Calculated with HSE03 in VASP 6.6.1: minimum direct gaps of 8 crystals of four elements. These calculations used structures already relaxed with PBEsol. Mean atomic masses come from the formulas, not from the calculations.

```
crystal       structure  mean atomic mass (u)  minimum direct gap (eV)
TaAu3Te2Se2        Cmm2                 148.1                    1.835
Cs2Pb2Br3Cl3       P4mm                 102.6                    2.060
Ge6Te2Se3S           Cm                  80.0                    0.455
Mg2Zn4Te3Se3       P3m1                  77.5                    1.501
Ba2ZrHfO6        P4/mmm                  64.0                    4.696
Cs4GaPCl12         R-3m                  58.8                    1.736
YScGaN3            P3m1                  40.9                    2.718
YSc4GaN6           P4mm                  35.2                    0.797
```

4.696 eV for Ba2ZrHfO6 is the largest minimum direct gap listed. The smallest is 0.455 eV, for Ge6Te2Se3S. No clear link between mean atomic mass and minimum direct gap appears here. Mean minimum direct gap: 1.264 eV for the 3 crystals that contain selenium, 2.401 eV for the others.